# Tabulated lattice parameter a, effective electron mass, band gap and density for crystals of space group P3m1 that contain sulfur

Calculated values of the lattice parameter a, effective electron mass, band gap and density are given below for 7 crystals of space group P3m1 that contain sulfur. They were obtained with PBEsol+D3(BJ), using GPAW.

\begin{tabular}{lrrrr}
\hline
crystal & a (Å) & electron mass (mₑ) & band gap (eV) & density (g/cm³) \\
\hline
Zn3BeS4 & 3.6571 & 0.2 & 2.675 & 3.95 \\
MgZn2SeS2 & 3.8809 & 0.2 & 1.846 & 3.97 \\
CaZn2SeS2 & 3.9555 & 0.2 & 1.660 & 3.80 \\
Zn2CdSeS2 & 3.9126 & 0.1 & 1.326 & 5.00 \\
BeCdSeS & 3.7435 & 0.2 & 1.011 & 4.87 \\
NaLiS2 & 4.1118 & 0.5 & 0.975 & 2.17 \\
Zn4TeSe2S & 3.9584 & 0.1 & 0.442 & 5.44 \\
\hline
\end{tabular}

- The lattice parameter a and the band gap are broadly related in the opposite sense, a larger lattice parameter a usually going with a smaller band gap.
- An exception is provided by CaZn2SeS2 and BeCdSeS. The lattice parameter a is larger for CaZn2SeS2, at 3.9555 Å compared with 3.7435 Å, yet the band gap of CaZn2SeS2 is larger, at 1.660 eV compared with 1.011 eV.
- The crystals CaZn2SeS2 and Zn4TeSe2S have nearly the same lattice parameter a (3.9555 Å and 3.9584 Å), yet their band gaps differ clearly (1.660 eV and 0.442 eV).